Here we look at 10 crystals of space group C2/m. For each one the table gives bulk modulus, Debye temperature and mean nearest-neighbour distance, calculated with PET-OMat-S using UPET.

| crystal | bulk modulus (GPa) | elastic Debye temperature (K) | mean nearest-neighbour distance (Å) |
|---|---|---|---|
| Na4PdPtAs4 | 28.8 | 184 | 2.7444 |
| CdPb5S6 | 54.0 | 197 | 2.8637 |
| Al5CoNi2Rh2 | 170.0 | 405 | 2.5037 |
| TiMo6 | 226.7 | 407 | 2.7110 |
| Al5Cu4Ag | 101.2 | 414 | 2.5000 |
| Mn2CoIr | 123.5 | 448 | 2.4813 |
| V2Co3Cu3 | 184.6 | 448 | 2.4386 |
| CrAl8Mo | 110.4 | 510 | 2.6572 |
| Ta5MoC6 | 315.8 | 549 | 2.2081 |
| Ti3Ta2NbC6 | 271.6 | 681 | 2.1941 |

Sorting the rows by mean nearest-neighbour distance reveals a pattern. Crystals whose mean nearest-neighbour distance is larger tend to have a Debye temperature that is lower, though not in every case. The tendency does not hold everywhere. Take CrAl8Mo and Al5Cu4Ag. The mean nearest-neighbour distance of CrAl8Mo is 2.6572 Å and that of Al5Cu4Ag is 2.5000 Å, so CrAl8Mo has the larger mean nearest-neighbour distance. Even so, the Debye temperature of CrAl8Mo is higher than that of Al5Cu4Ag, 510 K compared with 414 K. CdPb5S6 has the largest mean nearest-neighbour distance in the table, 2.8637 Å. At the other end, Ti3Ta2NbC6 has the smallest mean nearest-neighbour distance, 2.1941 Å.